The following table gives calculated mean nearest-neighbour distance and surface energy for 9 films with (001) faces. The calculations used PET-OMAD-S and were carried out in UPET.

| crystal | crystal structure | film | mean nearest-neighbour distance (Å) | surface energy (J/m²) |
|---|---|---|---|---|
| Ag(001) | fcc | 16.0 Å | 2.8492 | 1.16 |
| LiZn(001) | Fd-3m | 8.9 Å | 2.5768 | 0.92 |
| NbIrGe(001) | Pnma | 14.9 Å | 2.5231 | 2.45 |
| VNi2(001) | Immm | 11.3 Å | 2.4613 | 2.76 |
| Ni3Se4(001) | C2/m | 5.3 Å | 2.2152 | 0.82 |
| Ba2IrO4(001) | I4/mmm | 19.6 Å | 2.2062 | 0.44 |
| InN(001) | rock salt | 9.3 Å | 2.3073 | 0.84 |
| MgS(001) | rock salt | 13.1 Å | 2.5511 | 0.45 |
| TiN(001) | rock salt | 10.5 Å | 2.0627 | 1.38 |

The mean nearest-neighbour distance spans a range from 2.0627 Å for TiN(001) up to 2.8492 Å for Ag(001). Comparing the surface energy column with the mean nearest-neighbour distance column, we find no clear pattern between the two.